**Point defects in crystals that contain osmium: density of states near the Fermi level, distance to the site's neighbours and change in volume per atom**

For 12 point defects in crystals that contain osmium we compute the density of states near the Fermi level, distance to the site's neighbours and change in volume per atom with PBE, using VASP 6.6.1, and collect the results in the table below.

| crystal | crystal structure | defect | DOS within 0.4 eV of the Fermi level (states/eV per atom) | mean distance to neighbours (Å) | change in volume (%) |
|---|---|---|---|---|---|
| ScOs2 | P6_3/mmc | 8.33% Zr | 0.93 | 3.0953 | 0.104 |
| V6OsGe | Pm-3 | As-doped, cell of 32 atoms | 0.92 | 2.6694 | -0.072 |
| HfOs2 | P6_3/mmc | Ta-doped, cell of 36 atoms | 0.89 | 3.0679 | -0.365 |
| AgOsS3 | R3c | Ru-doped, cell of 30 atoms | 0.71 | 2.4154 | 0.087 |
| LiCuOs2O6 | R32 | Ni-doped, cell of 40 atoms | 0.65 | 1.9993 | -0.509 |
| Os | hcp | Pt-doped, cell of 36 atoms | 0.61 | 2.7508 | 0.206 |
| CsOs2O6 | Fd-3m | K-doped, cell of 36 atoms | 0.60 | 3.1398 | -0.676 |
| LiOsO3 | R-3c | Re-doped, cell of 40 atoms | 0.56 | 1.9251 | -0.164 |
| ZrOs | CsCl type | 25% Co | 0.43 | 2.8305 | -1.239 |
| Li2PtOsO6 | R-3 | V-doped, cell of 40 atoms | 0.33 | 1.8876 | -1.378 |
| OsB2 | Pmmn | C-doped, cell of 24 atoms | 0.26 | 1.8124 | -0.375 |
| Ba2CaOsO6 | Fm-3m | 16.7% N | 0.22 | 1.7515 | 1.235 |

The distance to the site's neighbours spans a range from 1.7515 Å for Ba2CaOsO6 with 16.7% N to 3.1398 Å for K-doped CsOs2O6. The table shows a general tendency for the distance to the site's neighbours to rise as the density of states near the Fermi level rises. As-doped V6OsGe and K-doped CsOs2O6 depart from the trend. With a density of states near the Fermi level of 0.92 states/eV per atom, As-doped V6OsGe exceeds K-doped CsOs2O6 (0.60 states/eV per atom), yet the distance to the site's neighbours of As-doped V6OsGe, 2.6694 Å, is smaller than that of K-doped CsOs2O6, 3.1398 Å. For the 3 crystals that contain lithium, the distance to the site's neighbours averages 1.9373 Å. The remaining crystals average 2.6148 Å.